Lattice parameter a, elastic constant C44, elastic constant C11 and elastic constant C12 of crystals with the Heusler structure: calculated values

Each row of the table is one of 16 crystals with the Heusler structure. The columns give lattice parameter a, elastic constant C44, elastic constant C11 and elastic constant C12, calculated with SevenNet-0 and the program SevenNet.

```
crystal	a (Å)	C44 (GPa)	C11 (GPa)	C12 (GPa)
LiGa2Au	6.400	10.7	54.24	60
Li2InCd	6.689	18.3	31.65	26
Mg2CdAu	6.758	20.4	65.40	63
TaNbW2	6.489	23.3	309.76	225
Li2CdGe	6.453	24.6	41.12	46
Li2CdSi	6.332	37.0	36.12	43
LiGa2Co	5.884	39.4	112.03	102
InFeCo2	5.967	55.7	236.48	177
Co2CuSn	5.946	62.4	186.10	172
Mn2FeIr	5.920	69.8	222.65	183
ZnFeCo2	5.726	86.0	192.99	146
GaFeCo2	5.723	86.7	210.42	153
TiBeCo2	5.592	91.6	238.50	138
AlFeCo2	5.704	93.1	228.78	163
FePt2Ir	6.163	101.6	210.01	281
CoNi2Rh	5.743	124.2	181.29	217
```

- The elastic constant C44 and the lattice parameter a are roughly opposed here. A higher elastic constant C44 generally comes with a smaller lattice parameter a.
- An example against the trend is FePt2Ir compared with LiGa2Co. With 101.6 GPa against 39.4 GPa, FePt2Ir has the higher elastic constant C44. Its lattice parameter a, however, is larger: 6.163 Å against 5.884 Å.
- The largest lattice parameter a in the table belongs to Mg2CdAu, at 6.758 Å. The smallest belongs to TiBeCo2, at 5.592 Å.
- Split the table into two groups. The 4 crystals that contain cadmium have a mean lattice parameter a of 6.558 Å. The others have a mean of 5.938 Å.
- Take AlFeCo2 5.704 Å, GaFeCo2 5.723 Å, InFeCo2 5.967 Å. From one member to the next, a single element is replaced by the one below it in its group. Each step increases the lattice parameter a.